The volume per atom and shear modulus of 11 crystals of space group C2 were obtained from MACE-MPA-0 calculations run in MACE, and the results are tabulated here.

```
crystal         volume per atom (Å³)  shear modulus (GPa)
Ge5Sn2Pb3                     30.716                14.07
Si2Ge5Sn2Pb                   26.248                21.42
Al5Sb2P3                      23.791                37.20
Al2Ga3InSb4As2                23.151                15.81
NaAl2Ag3B2S8                  19.284                22.14
TaGaAs                        16.003                82.14
Cu4PdSn                       14.137                33.53
Ti7CrCN3                      12.574                92.51
ScB3O6                        11.938                23.69
Na2AlInSi4O12                 11.254                62.23
Zr2HfTiSi4O16                  9.887                88.02
```

Where the shear modulus was higher, the volume per atom was usually smaller. The tendency did not hold for TaGaAs and ScB3O6. TaGaAs had a shear modulus of 82.14 GPa and a volume per atom of 16.003 Å³, while ScB3O6 had 23.69 GPa and 11.938 Å³, so the higher shear modulus came with the larger volume per atom.